The following table gives the change in volume per atom, distance to the site's neighbours and maximum gap near the Fermi level of 8 copper-doped crystals. Every value in it was calculated with r2SCAN+D3(BJ)-ATM in the unnamed code.

```
crystal        crystal structure                                                             defect  change in volume (%)  mean distance to neighbours (Å)  max. gap near the Fermi level (eV)
GeO2                        Pbcn                                         Cu-doped, cell of 24 atoms                   0.6                            1.928                                 2.0
ZnAg2SiO4                     Pc                                         Cu-doped, cell of 32 atoms                  -0.4                            1.965                                 0.7
MgWO4                       P2/c                                         Cu-doped, cell of 24 atoms                  -0.2                            2.077                                 1.6
Be3P2                       Ia-3                                         Cu-doped, cell of 40 atoms                   0.2                            2.290                                 1.1
Mg2AlAgS4                  I-42m                                         Cu-doped, cell of 40 atoms                  -1.2                            2.310                                 2.6
NaZnP                     P4/nmm  Cu-doped, +3% biaxial strain in the (001) plane, cell of 24 atoms                  -0.3                            2.496                                 0.7
Ag2HgSiTe2Se2                 C2                                         Cu-doped, cell of 32 atoms                  -1.8                            2.547                                 0.5
CdTe                    wurtzite                                         Cu-doped, cell of 36 atoms                  -2.0                            2.589                                 1.2
```

If we sort the table by distance to the site's neighbours, Cu-doped GeO2 comes at one end with 1.928 Å and Cu-doped CdTe at the other with 2.589 Å. If I compare two crystals from the table, the one with the larger distance to the site's neighbours more often than not has the smaller change in volume per atom.

Not every pair fits. For Cu-doped Be3P2 and Cu-doped ZnAg2SiO4 the distance to the site's neighbours is 2.290 Å and 1.965 Å, the change in volume per atom 0.2 % and -0.4 %, so Cu-doped Be3P2 has the larger change in volume per atom in spite of its larger distance to the site's neighbours. Among the 3 crystals that contain oxygen, the distance to the site's neighbours averages 1.990 Å. Among the others it averages 2.446 Å.